Table of electronic permittivity, Poisson's ratio and shear modulus for crystals of three elements

Quantum ESPRESSO 7.5 was used with PBEsol to calculate electronic permittivity, Poisson's ratio and shear modulus. The calculations cover 11 crystals of three elements. The table below gives the results.

```
crystal           electronic relative permittivity  Poisson's ratio  shear modulus (GPa)
NaLiH2 (P4/mmm)                              3.648             0.14                 27.1
GeSiC2 (R3m)                                 7.482             0.18                148.4
Li4I3Cl (Pm-3m)                              3.983             0.23                 15.7
Sr4SeS3 (Pm-3m)                              4.987             0.23                 33.1
NaLi3Br4 (Pm-3m)                             3.350             0.24                 16.5
Na2LiF3 (Immm)                               1.945             0.25                 32.6
Li9PN2 (R-3m)                                5.950             0.27                 22.4
K2HgO2 (I4/mmm)                              3.155             0.29                 15.9
Cs2HgTe2 (Pbam)                              4.886             0.30                  5.0
KAgBr2 (P4/mmm)                              4.429             0.34                 10.1
MgCN2 (R-3m)                                 3.429             0.38                 25.6
```

The electronic permittivity does not follow the Poisson's ratio in any clear way here. Averaged over the 3 crystals that contain sodium, the electronic permittivity is 2.981. Averaged over the others, it is 4.788.